## Formation energy, bulk modulus and longitudinal speed of sound across crystals that contain sulfur

For 17 crystals that contain sulfur, formation energy, bulk modulus and longitudinal speed of sound were calculated with PET-MAD-S 1.6+D3(BJ) in UPET 0.3.1 and are tabulated below.

| crystal | structure | formation energy (eV/atom) | bulk modulus (GPa) | longitudinal speed of sound (km/s) |
|---|---|---|---|---|
| BeCu2SiSeS3 | Cm | -0.702 | 89 | 5.884 |
| ZnBeGaCuS4 | I-4 | -0.975 | 86 | 5.901 |
| ScAg2SbS4 | P2/m | -0.877 | 72 | 4.325 |
| ZnAlBS4 | I-4 | -0.983 | 68 | 6.233 |
| ZnHgS2 | P-4m2 | -0.647 | 67 | 3.896 |
| BeCdSeS | R3m | -0.870 | 66 | 4.740 |
| La6Ag2SiGeS14 | P3 | -1.907 | 65 | 4.673 |
| Mg3CdSe2S2 | Cm | -1.388 | 55 | 4.803 |
| BaSr7Zn4S12 | Pm | -2.054 | 53 | 4.837 |
| ZnCd3Te2S2 | Cmm2 | -0.679 | 52 | 3.729 |
| MgCd7Te2Se2S4 | Pm | -0.812 | 52 | 3.761 |
| NaBiS2 | Cmmm | -0.974 | 48 | 4.032 |
| HfSnS4 | Imma | -1.214 | 46 | 4.048 |
| ZrHf3Sn4S16 | P2/m | -1.214 | 45 | 4.142 |
| AlAuSeS | Cc | -0.729 | 34 | 3.063 |
| In2TeS | Pmn2_1 | -0.550 | 30 | 3.099 |
| HfTiS4 | I-4 | -1.390 | 16 | 2.679 |

Where the longitudinal speed of sound is higher, the bulk modulus is usually higher too. The trend does not hold for BaSr7Zn4S12 and ScAg2SbS4: with a higher longitudinal speed of sound (4.837 km/s against 4.325 km/s), BaSr7Zn4S12 has a lower bulk modulus (53 GPa against 72 GPa). The longitudinal speed of sound ranges from 2.679 km/s for HfTiS4 to 6.233 km/s for ZnAlBS4. A mean longitudinal speed of sound of 5.508 km/s holds for the 3 crystals that contain beryllium, compared with 4.094 km/s for the others.